Calculated maximum atomic spin moment and gap between filled and empty levels of 15 point defects in crystals that contain boron are collected in the table. All values were obtained with HSE06@PBE in GPAW. The crystal structures had been relaxed with r2SCAN before these calculations.

```json
[
  {"crystal": "BPS4", "crystal structure": "I-4", "defect": "Ge-doped, cell of 30 atoms", "max. spin moment of an atom (μB)": 0.142, "gap between filled and empty levels (eV)": 0.65},
  {"crystal": "Al3BAs2P2", "crystal structure": "P3m1", "defect": "As vacancy (next to 1 Al and 3 B), cell of 31 atoms", "max. spin moment of an atom (μB)": 0.179, "gap between filled and empty levels (eV)": 0.85},
  {"crystal": "GaBO3", "crystal structure": "R-3c", "defect": "B vacancy, cell of 39 atoms", "max. spin moment of an atom (μB)": 0.519, "gap between filled and empty levels (eV)": 0.92},
  {"crystal": "SrSnB2O6", "crystal structure": "R-3", "defect": "Bi-doped, cell of 40 atoms", "max. spin moment of an atom (μB)": 0.179, "gap between filled and empty levels (eV)": 0.98},
  {"crystal": "AlGaB2N4", "crystal structure": "Amm2", "defect": "N vacancy (next to 2 B), cell of 31 atoms", "max. spin moment of an atom (μB)": 0.064, "gap between filled and empty levels (eV)": 0.98},
  {"crystal": "AlBN2", "crystal structure": "Pm", "defect": "C-doped, cell of 32 atoms", "max. spin moment of an atom (μB)": 0.195, "gap between filled and empty levels (eV)": 1.26},
  {"crystal": "B3BiO6", "crystal structure": "C2", "defect": "B vacancy (4-fold site), cell of 29 atoms", "max. spin moment of an atom (μB)": 0.464, "gap between filled and empty levels (eV)": 1.55},
  {"crystal": "InBF4", "crystal structure": "Pnma", "defect": "F vacancy (site 2 of 3), cell of 23 atoms", "max. spin moment of an atom (μB)": 0.123, "gap between filled and empty levels (eV)": 1.68},
  {"crystal": "RbNa2BO3", "crystal structure": "Pmmn", "defect": "Ge-doped, cell of 28 atoms", "max. spin moment of an atom (μB)": 0.133, "gap between filled and empty levels (eV)": 1.80},
  {"crystal": "BaAlBO3F2", "crystal structure": "P-62c", "defect": "Al vacancy, cell of 47 atoms", "max. spin moment of an atom (μB)": 0.424, "gap between filled and empty levels (eV)": 1.91},
  {"crystal": "AlBO3", "crystal structure": "R-3c", "defect": "4.17% P", "max. spin moment of an atom (μB)": 0.301, "gap between filled and empty levels (eV)": 2.21},
  {"crystal": "InBO3", "crystal structure": "R-3c", "defect": "16.7% N", "max. spin moment of an atom (μB)": 0.295, "gap between filled and empty levels (eV)": 2.43},
  {"crystal": "B2O3", "crystal structure": "P3_121", "defect": "F interstitial, cell of 46 atoms", "max. spin moment of an atom (μB)": 0.325, "gap between filled and empty levels (eV)": 2.45},
  {"crystal": "BPO4", "crystal structure": "I-4", "defect": "P interstitial, cell of 31 atoms", "max. spin moment of an atom (μB)": 0.313, "gap between filled and empty levels (eV)": 2.58},
  {"crystal": "KBe2BO3F2", "crystal structure": "R32", "defect": "Cl-doped, cell of 36 atoms", "max. spin moment of an atom (μB)": 0.118, "gap between filled and empty levels (eV)": 2.83}
]
```

Ordering the crystals by maximum atomic spin moment does not produce a recognizable trend in the gap between filled and empty levels. The mean gap between filled and empty levels is 1.97 eV among the 10 crystals that contain oxygen and 1.08 eV among the rest.